For this report, the in-plane Young's modulus and mean nearest-neighbour distance of 9 sheets that contain chlorine were calculated with SevenNet-l3i5 using SevenNet 0.13.0, and the results are collected in the following table.

\begin{tabular}{lrr}
\hline
crystal & in-plane Young's modulus (N/m) & mean nearest-neighbour distance (Å) \\
\hline
ZrHfN2Cl2 & 100 & 2.346 \\
VCl3 & 20 & 2.386 \\
CoBrCl & 37 & 2.503 \\
TiCl3 & 17 & 2.431 \\
NiBrCl & 41 & 2.456 \\
TiCrCl6 & 24 & 2.381 \\
CrCl3 & 36 & 2.361 \\
VCrCl6 & 27 & 2.363 \\
FeBrCl & 31 & 2.517 \\
\hline
\end{tabular}

There is no clear link between the mean nearest-neighbour distance and the in-plane Young's modulus in the data collected here. The two ends of the range of mean nearest-neighbour distance are FeBrCl, with the largest mean nearest-neighbour distance of 2.517 Å, and ZrHfN2Cl2, with the smallest mean nearest-neighbour distance of 2.346 Å.